For 9 crystals of three elements, the table gives mean nearest-neighbour distance and maximum zone-centre phonon frequency without LO shift. Everything in it was computed with BLYP in VASP 6.6.1.

\begin{tabular}{lrrr}
\hline
crystal & structure & mean nearest-neighbour distance (Å) & max. phonon at Γ, no LO shift (cm⁻¹) \\
\hline
V2FeMo & Heusler & 2.603 & 239.52 \\
V2FeW & Heusler & 2.613 & 240.67 \\
Ca4Bi2O & I4/mmm & 2.757 & 282.54 \\
Mg3BeTe4 & P-43m & 2.663 & 354.04 \\
Al4SbAs3 & P-43m & 2.559 & 368.35 \\
Sc3AlN4 & P4/mmm & 2.144 & 732.56 \\
HfGeO4 & Cmmm & 1.984 & 756.85 \\
GeSiC2 & R3m & 1.934 & 765.16 \\
AgPN2 & I-42d & 1.863 & 1007.85 \\
\hline
\end{tabular}

As a rule, a larger mean nearest-neighbour distance goes along with a lower maximum zone-centre phonon frequency without LO shift in this table, though it doesn't hold for every pair. A case that breaks the pattern is Ca4Bi2O. Its mean nearest-neighbour distance is larger than that of V2FeMo (2.757 Å vs. 2.603 Å), and still its maximum zone-centre phonon frequency without LO shift is higher, 282.54 cm⁻¹ against 239.52 cm⁻¹ for V2FeMo. The mean nearest-neighbour distance ranges from 1.863 Å for AgPN2 up to 2.757 Å for Ca4Bi2O.